**Calculated shear modulus, elastic constant C12, elastic constant C11 and volume per atom of crystals that contain hafnium**

This table holds calculated shear modulus, elastic constant C12, elastic constant C11 and volume per atom of 8 crystals that contain hafnium. Method: SevenNet-l3i5, program: SevenNet.

| crystal | structure | shear modulus (GPa) | C12 (GPa) | C11 (GPa) | volume per atom (Å³) |
|---|---|---|---|---|---|
| Hf6BiSb | P-6m2 | 15 | 103.8 | 125.54 | 22.231 |
| Hf2CuPt | P4/mmm | 31 | 135.0 | 179.31 | 17.773 |
| HfO2 | rutile | 97 | 187.8 | 262.85 | 12.723 |
| HfTiO2 | P-6 | 99 | 160.0 | 304.26 | 11.249 |
| ZrHfTiN3 | P3m1 | 124 | 167.4 | 399.31 | 11.233 |
| Hf3TiN4 | Pm-3m | 125 | 154.2 | 508.13 | 11.247 |
| Hf2Ta3C5 | R-3m | 163 | 173.0 | 492.58 | 11.729 |
| Hf2TaC3 | P-3m1 | 168 | 147.5 | 477.02 | 12.091 |

Of all crystals here, Hf2TaC3 has the highest shear modulus and Hf6BiSb the lowest. A higher elastic constant C11 is mostly found in crystals whose shear modulus is higher. An exception: Hf2TaC3 has a higher shear modulus than Hf3TiN4 (168 GPa against 125 GPa), while its elastic constant C11 is lower (477.02 GPa against 508.13 GPa).